# Computed formation energy, shear modulus and maximum zone-centre phonon frequency without LO shift of crystals that contain magnesium

Listed here are 16 crystals that contain magnesium, each with its formation energy, shear modulus and maximum zone-centre phonon frequency without LO shift as calculated in SevenNet at the SevenNet-0 level.

\begin{tabular}{lrrr}
\hline
crystal & formation energy (eV/atom) & shear modulus (GPa) & max. phonon at Γ, no LO shift (cm⁻¹) \\
\hline
MgTiB2O6 (R-3) & -2.721 & 70.4 & 1155.6 \\
MgGe2O5 (Cmcm) & -1.926 & 69.7 & 821.5 \\
Mg5Cd2O7 (C2/m) & -2.178 & 65.7 & 548.0 \\
Mg2Sc3GaO8 (R-3m) & -3.010 & 65.1 & 617.4 \\
Mg2Al3InO8 (Cm) & -2.640 & 64.0 & 694.7 \\
MgScGaO4 (R3m) & -2.729 & 60.5 & 642.1 \\
Mg3Zn2CdO6 (Cm) & -1.979 & 37.5 & 557.9 \\
MgZn6CdS8 (P-42m) & -0.854 & 26.9 & 334.9 \\
MgZn5Se3S3 (P3m1) & -0.853 & 24.3 & 322.4 \\
MgCuO2 (Pmn2\_1) & -1.517 & 22.6 & 507.9 \\
CaMgGe (half-Heusler) & -0.485 & 21.8 & 208.5 \\
MgZn2Se3 (Pmm2) & -0.890 & 20.3 & 272.1 \\
Mg4HfGeO8 (P3m1) & -2.571 & 18.3 & 750.0 \\
MgZrHf2 (Pmm2) & 0.065 & 15.7 & 203.2 \\
MgHg5Se3S3 (P3m1) & -0.364 & 11.5 & 302.8 \\
Mg2Hg2Te3Se (Pm) & -0.557 & 10.6 & 254.9 \\
\hline
\end{tabular}

Of all the crystals in the table, MgTiB2O6 has the highest maximum zone-centre phonon frequency without LO shift at 1155.6 cm⁻¹, while MgZrHf2 has the lowest at 203.2 cm⁻¹. On the whole, the maximum zone-centre phonon frequency without LO shift runs against the formation energy: where the formation energy is higher, the maximum zone-centre phonon frequency without LO shift tends to be lower.

The tendency does not hold for MgGe2O5 and Mg2Sc3GaO8. Although the formation energy of MgGe2O5 is higher (-1.926 eV/atom against -3.010 eV/atom), its maximum zone-centre phonon frequency without LO shift is higher than that of Mg2Sc3GaO8 (821.5 cm⁻¹ against 617.4 cm⁻¹). The same happens with MgZn5Se3S3 and MgZn2Se3: although the formation energy of MgZn5Se3S3 is higher (-0.853 eV/atom compared with -0.890 eV/atom), the maximum zone-centre phonon frequency without LO shift of MgZn5Se3S3 is higher, at 322.4 cm⁻¹ against 272.1 cm⁻¹ for MgZn2Se3.